**Calculated distance to the site's neighbours and change in volume per atom for point defects in crystals that contain potassium**

The distance to the site's neighbours and change in volume per atom given below for 9 point defects in crystals that contain potassium come from calculations with PET-OMat-S in UPET 0.3.1.

```
crystal   crystal structure                                               defect  mean distance to neighbours (Å)  change in volume (%)
K2SeS2               Cmc2_1                            P-doped, cell of 30 atoms                            2.076                  0.38
KCdSb                P4/nmm                            S-doped, cell of 24 atoms                            2.926                 -0.90
KRu2BiO6               Imm2                                              16.7% N                            1.792                  0.59
KNaSe                  Pnma                                               25% Cd                            2.996                  1.92
KLuS2                  C2/m  11.1% Hf, −1.5% biaxial strain in the (10-10) plane                            2.588                 -0.93
KVH3       cubic perovskite                           Cr-doped, cell of 40 atoms                            1.920                 -0.32
K2SnAs2                Ibam                           Sb-doped, cell of 30 atoms                            2.665                  0.46
K5Br2Cl3               C2/m                                              11.1% S                            3.161                 -0.11
KHgSb                 P-6m2                           In-doped, cell of 24 atoms                            2.842                  1.40
```

The largest change in volume per atom in the table belongs to KNaSe with 25% Cd, at 1.92 %, while KLuS2 with 11.1% Hf has the smallest, at -0.93 %. Within this table, the distance to the site's neighbours and the change in volume per atom show no clear relation to each other.